**Point defects in crystals that contain phosphorus and their calculated density of states near the Fermi level and distance to the site's neighbours**

Listed below are the density of states near the Fermi level and distance to the site's neighbours of 10 point defects in crystals that contain phosphorus. The values were calculated with the unnamed code at the PBE level.

| crystal | crystal structure | defect | DOS within 0.4 eV of the Fermi level (states/eV per atom) | mean distance to neighbours (Å) |
|---|---|---|---|---|
| Zr2As3P | Pm | 25% Hf | 0.2 | 2.82 |
| GaInSbP | P3m1 | As-doped, +2% biaxial strain in the (0001) plane, cell of 36 atoms | 0.2 | 2.67 |
| Cr3P | I-4 | 4.17% Co | 1.0 | 2.65 |
| Pd8PI | P-4 | Te-doped, cell of 40 atoms | 0.5 | 2.58 |
| Au2PbP2 | Cmcm | Sn-doped, cell of 30 atoms | 0.3 | 2.57 |
| AlGaPN | R3m | Ge-doped, cell of 28 atoms | 0.1 | 2.49 |
| MnPTe3 | – | Si-doped, sheet, cell of 30 atoms | 0.5 | 2.45 |
| Nb4PC2S | P-6m2 | O-doped, +2.4% biaxial strain in the (0001) plane, cell of 32 atoms | 0.4 | 2.44 |
| Ga6SbAs3PN | Cm | Ge-doped, cell of 48 atoms | 0.1 | 2.42 |
| Mn2P | P-62m | 16.7% B | 0.8 | 2.29 |

The density of states near the Fermi level and the distance to the site's neighbours of the listed crystals do not appear to be correlated in any clear way. The largest distance to the site's neighbours is found for Zr2As3P with 25% Hf (2.82 Å), the smallest for Mn2P with 16.7% B (2.29 Å).